In GPAW, with SCAN, the densities of states near the Fermi level were calculated for 6 crystals of space group P3m1 that contain selenium, and the table reports the results. Structures used here come from an earlier relaxation with rev-vdW-DF2. The column of mean atomic mass needs no calculation, since it follows from the formula.

\begin{tabular}{lrr}
\hline
crystal & mean atomic mass (u) & DOS within 0.2 eV of the Fermi level (states/eV per atom) \\
\hline
ZrWSnSe6 & 96.40 & 0.21 \\
PtTeSe & 133.88 & 0.29 \\
Al2CuGeSe5 & 65.00 & 0.37 \\
SnTeSe & 108.43 & 0.50 \\
ReWTe2Se2 & 130.53 & 0.54 \\
TaMoTeSe3 & 106.90 & 0.54 \\
\hline
\end{tabular}

The density of states near the Fermi level gives no clear indication of the mean atomic mass here.